Point defects in crystals that contain selenium: distance to the site's neighbours and change in volume per atom

Below are the distance to the site's neighbours and change in volume per atom of 16 point defects in crystals that contain selenium. None of these values is measured: each was calculated with rev-vdW-DF2, using VASP.

| crystal | crystal structure | defect | mean distance to neighbours (Å) | change in volume (%) |
|---|---|---|---|---|
| Mo2Te3Se | P2_1/m | 8.33% As | 2.5464 | −2.4 |
| Sb4Te5Se | C2/m | 12.5% Si | 2.9280 | −2.4 |
| GeSnSe2 | Pmn2_1 | 25% Al | 2.4919 | −2.3 |
| ZrHf2Se4S2 | P3m1 | Mo-doped, cell of 36 atoms | 2.5415 | −2.1 |
| GaIn3Se4 | P3m1 | 16.7% Si | 2.5056 | −1.9 |
| SiSe2 | Ibam | 12.5% Al, +1% biaxial strain in the (100) plane | 2.4120 | −1.9 |
| WMoSe3S | P3m1 | N-doped, cell of 24 atoms | 2.0053 | −1.7 |
| Al2TeSe | P6_3mc | As-doped, cell of 32 atoms | 2.4648 | −1.1 |
| W2Te2SeS | P3m1 | 12.5% Sb | 2.7932 | −0.8 |
| GeSb2Se4 | R3m | Al-doped, cell of 28 atoms | 2.5064 | −0.7 |
| W2Mo2Te5Se3 | P3m1 | 16.7% V | 2.5292 | −0.7 |
| Mo4Te3Se3S2 | P3m1 | Bi-doped, cell of 36 atoms | 2.9094 | 0.0 |
| VWSe2S2 | P3m1 | 25% P | 2.3227 | 0.3 |
| PdPtSe2S2 | P-1 | 12.5% Br | 2.6883 | 0.5 |
| NbW3SeS7 | P3m1 | Bi-doped, cell of 48 atoms | 3.0447 | 0.8 |
| W5Te4Se2S4 | Cm | 10% Sb | 2.7254 | 3.3 |

Knowing the distance to the site's neighbours of a crystal in this table tells us little about its change in volume per atom. PdPtSe2S2 with 12.5% Br and W5Te4Se2S4 with 10% Sb have nearly the same distance to the site's neighbours (2.6883 Å and 2.7254 Å), but clearly different values of change in volume per atom: 0.5 % and 3.3 %. Of the crystals in the table, 8 contain sulfur. Their mean change in volume per atom is 0.0 %, whereas that of the rest is −1.7 %.